### Results for crystals of space group P3m1: estimated Vickers hardness and lattice parameter a

The table below gives the estimated Vickers hardness and lattice parameter a of 19 crystals of space group P3m1, all calculated with r2SCAN in VASP. The calculations don't establish that all of these crystals can be made. Some are purely hypothetical.

| crystal | estimated Vickers hardness (GPa) | a (Å) |
|---|---|---|
| GaBP2 | 12.7 | 3.51 |
| AlB2As3 | 12.2 | 3.58 |
| AlBSbP | 9.7 | 3.77 |
| SiGe | 9.4 | 3.91 |
| In2BAsP2 | 3.0 | 3.92 |
| Ga2InP3 | 7.2 | 3.96 |
| GaInP2 | 6.4 | 4.00 |
| AlGa2SbP2 | 6.9 | 4.01 |
| Al2GaSbP2 | 6.7 | 4.02 |
| Si2Sn | 7.3 | 4.07 |
| AlGa2SbAs2 | 6.2 | 4.12 |
| Al3SbAs2 | 6.0 | 4.13 |
| Al2SbAs | 5.5 | 4.18 |
| AlInSbP | 4.9 | 4.26 |
| In3SbP2 | 4.3 | 4.32 |
| GaAlSb2 | 5.0 | 4.34 |
| AlGa2Sb3 | 5.0 | 4.35 |
| In3SbAs2 | 3.9 | 4.43 |
| Al2InSb3 | 4.3 | 4.46 |

The table suggests that the lattice parameter a tends to be smaller in crystals whose estimated Vickers hardness is higher, at least as a rule. There are exceptions, such as Al3SbAs2 compared with In2BAsP2. The estimated Vickers hardness is higher for Al3SbAs2, at 6.0 GPa rather than 3.0 GPa, and yet the lattice parameter a is larger, at 4.13 Å rather than 3.92 Å. The estimated Vickers hardness is highest for GaBP2, at 12.7 GPa, and lowest for In2BAsP2, at 3.0 GPa. The mean estimated Vickers hardness is 9.4 GPa for the 4 crystals that contain boron and 5.9 GPa for all the others.